# Calculated values: maximum gap near the Fermi level and substitution energy of point defects in crystals that contain tellurium

Listed here are 14 point defects in crystals that contain tellurium together with their maximum gap near the Fermi level and substitution energy. All values were obtained from PBE calculations carried out in VASP 6.6.1.

| crystal | crystal structure | defect | max. gap near the Fermi level (eV) | substitution energy (eV) |
|---|---|---|---|---|
| PbTe | rock salt | Sb-doped, cell of 32 atoms | 0.6 | 1.4 |
| GeBi2Te4 | – | I-doped, sheet, cell of 28 atoms | 0.9 | 0.2 |
| Cd4Te3Se | P3m1 | P-doped, cell of 32 atoms | 0.4 | 1.5 |
| Zn2TeSe | P3m1 | I-doped, cell of 36 atoms | 0.4 | 1.3 |
| ZnCdTeSe | R3m | Cl-doped, cell of 28 atoms | 0.5 | 0.6 |
| Pb6Te5Se | C2/m | As-doped, cell of 24 atoms | 0.6 | 1.3 |
| Cd2TeSe | R3m | As-doped, cell of 28 atoms | 0.3 | 1.7 |
| Pb4TeSeS2 | R3m | As-doped, cell of 32 atoms | 0.3 | 1.6 |
| Al2CdTe4 | I-4 | Pb-doped, cell of 35 atoms | 1.0 | 1.2 |
| Bi3SbTe6 | – | Se-doped, sheet, cell of 20 atoms | 0.8 | −0.2 |
| ZnCdTe2 | R3m | I-doped, cell of 28 atoms | 0.6 | 0.8 |
| Ba3Zn3P2TeO14 | P321 | As-doped, cell of 46 atoms | 2.7 | 4.0 |
| BiSbTe2Se | – | I-doped, sheet, cell of 20 atoms | 0.5 | 0.2 |
| MgTe | Cmc2_1 | As-doped, +1.5% biaxial strain in the (10-10) plane, cell of 32 atoms | 1.9 | 2.1 |

The substitution energy and the maximum gap near the Fermi level of these crystals show no evident connection.

Each defect is neutral, and its energy is taken relative to the pure elements with which atoms are exchanged.